The data set covers 17 crystals that contain magnesium. Their density and longitudinal speed of sound are computed values, from WC calculations run in SIESTA 5.4.2. Mean atomic mass depends only on the formula, so it is listed as given rather than computed.

| crystal | density (g/cm³) | longitudinal speed of sound (km/s) | mean atomic mass (u) |
|---|---|---|---|
| Mg2HgTe2Se (P3m1) | 5.1 | 3.378 | 97.23 |
| MgHgSe2 (P3m1) | 5.6 | 3.388 | 95.71 |
| MgHgS2 (P-4m2) | 4.9 | 3.968 | 72.25 |
| Mg2TeSe (R3m) | 3.5 | 4.087 | 63.80 |
| Mg2ZnCdSe4 (P-42m) | 4.3 | 4.096 | 67.79 |
| MgNi2Te3 (P6_322) | 7.1 | 4.117 | 87.42 |
| MgTe (NiAs type) | 4.8 | 4.134 | 75.95 |
| MgSnAs2 (I-42d) | 4.3 | 4.258 | 73.21 |
| MgZn2Se3 (I-4m2) | 4.5 | 4.272 | 65.33 |
| MgAuF3 (cubic perovskite) | 7.6 | 4.330 | 55.65 |
| MgGeAs2 (I-42d) | 4.1 | 4.614 | 61.69 |
| MgPd (P4/mmm) | 6.9 | 4.684 | 65.36 |
| Mg3SnSe4 (Pm-3m) | 4.6 | 4.896 | 63.44 |
| MgCdO2 (P-4m2) | 5.0 | 5.367 | 42.18 |
| Mg4SiGe (P4/mmm) | 2.5 | 6.896 | 32.99 |
| MgGeN2 (R3m) | 4.2 | 7.082 | 31.24 |
| MgZrN2 (R-3m) | 5.2 | 8.335 | 35.89 |

The highest longitudinal speed of sound in the table belongs to MgZrN2 (8.335 km/s), and the lowest to Mg2HgTe2Se (3.378 km/s). Sorting the table by longitudinal speed of sound shows that the mean atomic mass is mostly lower where the longitudinal speed of sound is higher, though not in every case. The trend does not hold for MgSnAs2 and Mg2TeSe. Although MgSnAs2 has the higher longitudinal speed of sound of the two (4.258 km/s versus 4.087 km/s), its mean atomic mass of 73.21 u is higher than that of Mg2TeSe (63.80 u). MgNi2Te3 and MgHgS2 also run against the trend. At 4.117 km/s, the longitudinal speed of sound of MgNi2Te3 is higher than that of MgHgS2, which is 3.968 km/s. Even so, MgNi2Te3 has the higher mean atomic mass: 87.42 u, compared with 72.25 u for MgHgS2. Of the crystals in the table, 3 contain germanium. Their mean longitudinal speed of sound is 6.197 km/s, whereas the others average 4.522 km/s.